### The volume per atom and density of elemental crystals

The following table gives calculated volume per atom and density for 10 elemental crystals. The calculations used r2SCAN0 as implemented in the unnamed code.

```
crystal      volume per atom (Å³)  density (g/cm³)
Br (Cmce)                    34.0              3.9
Cs (bcc)                    122.5              1.8
Se (P3_121)                  27.3              4.8
Na (bcc)                     39.3              1.0
Pb (fcc)                     30.3             11.3
Na (hcp)                     37.8              1.0
Cs (fcc)                    123.1              1.8
Mg (hcp)                     22.8              1.8
Al (fcc)                     15.9              2.8
Li (fcc)                     21.4              0.5
```

Across the table, the density and the volume per atom vary without a recognizable connection. Density follows from two quantities, the mean atomic mass and the volume per atom, as their quotient. Using u for mass and Å³ for volume, a factor of 1.6605 gives the value in g/cm³. The density is highest for Pb, with 11.3 g/cm³, and lowest for Li, with 0.5 g/cm³.